I ran PBEsol calculations in VASP for 8 crystals of space group P4_2nm that contain oxygen and collected their formation energy, lattice parameter c and mean nearest-neighbour distance in the table below.

```
crystal   formation energy (eV/atom)  c (Å)  mean nearest-neighbour distance (Å)
MgTaNbO6                       −2.89  9.165                               1.9883
TaNbMnO6                       −2.55  9.228                               1.9976
ZrCuWO6                        −2.21  9.121                               1.9529
TaNbGeO6                       −2.41  9.495                               2.0080
TaNbZnO6                       −2.54  9.150                               1.9914
ZrCuMoO6                       −2.12  9.073                               1.9423
ZrCuTeO6                       −1.74  9.298                               1.9692
TiNbAlO6                       −2.98  8.840                               1.9226
```

Sorting by mean nearest-neighbour distance roughly sorts by lattice parameter c too, since larger mean nearest-neighbour distances tend to come with larger lattice parameters c. TaNbZnO6 and ZrCuTeO6 go against this. TaNbZnO6 has the larger mean nearest-neighbour distance of the two, 1.9914 Å compared with 1.9692 Å, but its lattice parameter c, 9.150 Å, is smaller than the 9.298 Å of ZrCuTeO6. The lattice parameter c ranges from 8.840 Å for TiNbAlO6 to 9.495 Å for TaNbGeO6. Averaged over the 4 crystals that contain tantalum, the lattice parameter c is 9.259 Å. For the rest it is 9.083 Å.